Electron affinity, ionisation energy and band gap for a set of films with (100) faces

For 9 films with (100) faces I calculated the electron affinity, ionisation energy and band gap with PBE, running the calculations in SIESTA. The table lists the results. The geometries were relaxed with PBEsol in a separate step before I ran these calculations.

```json
[
  {"crystal": "K2PtH4(100)", "crystal structure": "I4/mmm", "film": "11.3 Å", "electron affinity (eV)": 2.06, "ionisation energy (eV)": 4.65, "band gap (eV)": 2.588},
  {"crystal": "LiBeAs(100)", "crystal structure": "P4/nmm", "film": "7.5 Å", "electron affinity (eV)": 2.73, "ionisation energy (eV)": 4.04, "band gap (eV)": 1.312},
  {"crystal": "HfO2(100)", "crystal structure": "Pca2_1", "film": "10.4 Å", "electron affinity (eV)": 2.85, "ionisation energy (eV)": 7.00, "band gap (eV)": 4.151},
  {"crystal": "Zn2SeS(100)", "crystal structure": "Pmn2_1", "film": "7.8 Å", "electron affinity (eV)": 3.25, "ionisation energy (eV)": 6.10, "band gap (eV)": 2.849},
  {"crystal": "Si2Ge3Sn(100)", "crystal structure": "I-4m2", "film": "8.1 Å, H-capped", "electron affinity (eV)": 3.38, "ionisation energy (eV)": 4.34, "band gap (eV)": 0.962},
  {"crystal": "Al3In2P5(100)", "crystal structure": "Imm2", "film": "4.0 Å", "electron affinity (eV)": 3.63, "ionisation energy (eV)": 5.71, "band gap (eV)": 2.079},
  {"crystal": "HfGeO4(100)", "crystal structure": "I-4m2", "film": "7.7 Å", "electron affinity (eV)": 3.81, "ionisation energy (eV)": 6.51, "band gap (eV)": 2.703},
  {"crystal": "Si5C(100)", "crystal structure": "I-4m2", "film": "7.1 Å, H-capped", "electron affinity (eV)": 3.93, "ionisation energy (eV)": 4.09, "band gap (eV)": 0.166},
  {"crystal": "SiGeSn(100)", "crystal structure": "C2/m", "film": "18.7 Å, H-capped", "electron affinity (eV)": 3.95, "ionisation energy (eV)": 4.19, "band gap (eV)": 0.238}
]
```

I find the largest band gap for HfO2(100) (4.151 eV) and the smallest band gap for Si5C(100) (0.166 eV). Crystals with a higher ionisation energy mostly have a larger band gap as well. This does not hold for SiGeSn(100) and LiBeAs(100): SiGeSn(100) has the higher ionisation energy of the two, 4.19 eV against 4.04 eV, and still the smaller band gap, 0.238 eV against 1.312 eV.